For 8 crystals of two elements I calculated the maximum zone-centre phonon frequency without LO shift, density and volume per atom with r2SCAN+rVV10, running the calculations in VASP 6.6.1. The table lists the results.

| crystal | structure | max. phonon at Γ, no LO shift (cm⁻¹) | density (g/cm³) | volume per atom (Å³) |
|---|---|---|---|---|
| BP | P-6m2 | 987.6 | 2.1 | 16.28 |
| InSb | zinc blende | 177.6 | 5.7 | 34.76 |
| BAs | P-6m2 | 849.0 | 3.8 | 18.57 |
| AuBr | P4_2/ncm | 244.1 | 8.4 | 27.40 |
| CO | P2_13 | 2183.8 | 1.2 | 19.20 |
| GaP | P6_3/mmc | 458.1 | 3.4 | 24.43 |
| MgSe | rock salt | 190.1 | 4.2 | 20.22 |
| AgMo3 | Cu3Au type | 241.6 | 10.5 | 15.64 |

- As a rule, the maximum zone-centre phonon frequency without LO shift is lower where the density is higher, though not in every case.
- Against this tendency, the maximum zone-centre phonon frequency without LO shift of AuBr (244.1 cm⁻¹) is higher than that of MgSe (190.1 cm⁻¹), although AuBr has a higher density (8.4 g/cm³ against 4.2 g/cm³).
- AgMo3 is a further exception when compared with InSb. Its density of 10.5 g/cm³ is higher than the 5.7 g/cm³ of InSb, and still its maximum zone-centre phonon frequency without LO shift of 241.6 cm⁻¹ is higher than the 177.6 cm⁻¹ of InSb.
- The density ranges from 1.2 g/cm³ for CO up to 10.5 g/cm³ for AgMo3.